# Crystals of space group P4mm that contain nickel: bulk modulus, density, volume per atom and elastic constant C11

The table lists the bulk modulus, density, volume per atom and elastic constant C11 of 12 crystals of space group P4mm that contain nickel, calculated with PET-OMat-S in UPET.

| crystal | bulk modulus (GPa) | density (g/cm³) | volume per atom (Å³) | C11 (GPa) |
|---|---|---|---|---|
| Ti2Ta2NiRu5 | 217.2 | 11.5 | 14.8 | 321 |
| Ni3PdPt4 | 212.9 | 15.9 | 13.9 | 288 |
| TiNiRuW | 207.4 | 11.4 | 14.3 | 288 |
| CoNi3Pt4 | 203.1 | 15.7 | 13.4 | 279 |
| Fe3CoNiPt | 185.2 | 10.8 | 12.3 | 263 |
| MnFe2CoNi8 | 171.4 | 8.7 | 11.1 | 239 |
| AlGaNiRu | 168.5 | 8.2 | 13.0 | 247 |
| AlFeCoNi | 160.1 | 7.1 | 11.8 | 183 |
| Mn3CoNiPd | 160.0 | 8.2 | 13.0 | 193 |
| Co2NiAg | 148.3 | 9.4 | 12.6 | 253 |
| MnFe3Ni2Pd2 | 110.9 | 9.0 | 12.8 | 225 |
| MnFe2Ni | 88.5 | 8.7 | 10.8 | 267 |

There is a tendency for the volume per atom to be larger in crystals whose bulk modulus is higher. This does not hold for MnFe2CoNi8 and MnFe3Ni2Pd2: MnFe2CoNi8 has the higher bulk modulus of the two, 171.4 GPa compared with 110.9 GPa, while its volume per atom of 11.1 Å³ is smaller than the 12.8 Å³ of MnFe3Ni2Pd2.

Averaged over the 4 crystals that contain manganese, the bulk modulus is 132.7 GPa, compared with 187.8 GPa for the remaining crystals. With 217.2 GPa, Ti2Ta2NiRu5 has the highest bulk modulus in the table, while MnFe2Ni has the lowest, 88.5 GPa.